### Films that contain sulfur compared by electron affinity, band gap and ionisation energy

For a first look at films that contain sulfur, the table shows the electron affinity, band gap and ionisation energy of 8 of them, as calculated with r2SCAN+SOC in the unnamed plane-wave code. A different method, r2SCAN, was used earlier to relax the crystal structures.

```
crystal         crystal structure    film  electron affinity (eV)  band gap (eV)  ionisation energy (eV)
LaHS(100)                  P4/nmm   4.1 Å                     2.7          2.877                    5.58
InCdSbS(11-20)                R3m   8.8 Å                     3.8          1.444                    5.27
CuAsS(100)                   Pnma   5.6 Å                     4.1          0.492                    4.62
HgGeS(11-20)                 P3m1   5.3 Å                     4.3          1.256                    5.56
Ag2S(100)                P4_32_12   8.9 Å                     4.5          1.215                    5.67
InBiS2(010)                P2_1/m  11.1 Å                     4.7          0.628                    5.37
CuSiAsS(11-20)                R3m   9.4 Å                     4.8          0.427                    5.24
Cu2GeS3(100)                 Imm2   9.4 Å                     4.9          0.398                    5.29
```

Of all the crystals in the table, LaHS(100) has the largest band gap, 2.877 eV, and Cu2GeS3(100) has the smallest, 0.398 eV. There is a tendency here: a larger electron affinity usually goes along with a smaller band gap. The trend is not followed by Ag2S(100) and CuAsS(100). The electron affinity of Ag2S(100) is larger (4.5 eV, against 4.1 eV for CuAsS(100)), while the band gap of Ag2S(100), at 1.215 eV, is larger than the 0.492 eV of CuAsS(100). If you take only the 3 crystals that contain copper, their band gap averages 0.439 eV, compared with 1.484 eV for the rest.